The table below lists the formation energy, volume per atom and bulk modulus of 10 crystals of space group Fm-3m. I calculated all values with PET-OMat-S in UPET.

```
crystal   formation energy (eV/atom)  volume per atom (Å³)  bulk modulus (GPa)
Rb2WI6                        -0.828                  43.7                 8.5
Cu6Br3N                        0.203                  17.5                54.6
Cd6Mo                          0.131                  22.1                72.3
Fe3Sn                          0.075                  13.6                98.5
Sc6Al2CN                      -0.867                  17.8               101.1
Co7Pt                         -0.004                  11.6               173.2
MnFeNi6                       -0.108                  11.2               185.3
Ni6Cu2C                       -0.003                  10.5               197.6
CoNi6Pt                       -0.017                  11.5               198.6
AuPt7                          0.023                  15.8               234.2
```

No crystal in the table has a bulk modulus above that of AuPt7 (234.2 GPa) or below that of Rb2WI6 (8.5 GPa). I see a tendency for volume per atom and bulk modulus to move in opposite directions, with some exceptions. Not every pair fits. The bulk modulus of AuPt7 is higher than that of MnFeNi6 (234.2 GPa against 185.3 GPa), although the volume per atom of AuPt7 is larger (15.8 Å³ against 11.2 Å³). A mean bulk modulus of 202.0 GPa holds for the 3 crystals that contain platinum, and one of 102.6 GPa for all others.